Listed here are 7 crystals that contain antimony together with their band gap, mean nearest-neighbour distance and density, each obtained from a PBE calculation in VASP. PBE typically underestimates band gaps compared with measurement.

```
crystal     structure  band gap (eV)  mean nearest-neighbour distance (Å)  density (g/cm³)
Ca6SbPCl6      P4/mmm          1.757                               2.8663             2.51
Al3SbP2          P3m1          0.337                               2.4303             3.09
Tl3BiSbCl9       P3m1          2.620                               2.7636             4.29
Ga3Sb2P5          R3m          0.220                               2.4542             4.51
Ga2TlSb3        I-4m2          0.000                               2.7442             5.98
GeBiSbSe4       I-4m2          0.000                               2.8640             6.23
Cu2Sb          P4/nmm          0.000                               2.6147             8.27
```

There is a broad tendency for the band gap to move opposite to the density, so that a higher density mostly comes with a smaller band gap. Compare Tl3BiSbCl9 with Ca6SbPCl6. The former has the higher density, 4.29 g/cm³ against 2.51 g/cm³, but its band gap is larger, 2.620 eV against 1.757 eV.